## Calculated mean nearest-neighbour distance, density and formation energy for crystals that contain nickel

The table lists mean nearest-neighbour distance, density and formation energy for 7 crystals that contain nickel, calculated with SevenNet-0 in SevenNet. Unlike the other quantities, the mean atomic mass requires no calculation of the crystal. It is fixed by the formula.

```
crystal    structure  mean nearest-neighbour distance (Å)  density (g/cm³)  mean atomic mass (u)  formation energy (eV/atom)
CoNiSi4         C2/m                               2.3127             4.86                    38                      −0.438
TiCoNiSi2      I-4m2                               2.3450             5.71                    44                      −0.653
Ni2PI             Cm                               2.3125             6.46                    69                      −0.260
NiI        rock salt                               2.6949             7.87                    93                       0.346
FeCoNi6         Cmmm                               2.4831             8.86                    58                       0.003
CoNi            R-3m                               2.4724             9.07                    59                      −0.005
InNi       CsCl type                               2.7266             9.24                    87                      −0.115
```

On the whole, mean nearest-neighbour distance follows density. Entries with a higher density mostly show a larger mean nearest-neighbour distance. Compare CoNi (density 9.07 g/cm³, mean nearest-neighbour distance 2.4724 Å) with NiI (density 7.87 g/cm³, mean nearest-neighbour distance 2.6949 Å). Here the crystal with the higher density has the smaller mean nearest-neighbour distance. The largest value of density is found for InNi, the smallest for CoNiSi4. The two values are 9.24 g/cm³ and 4.86 g/cm³.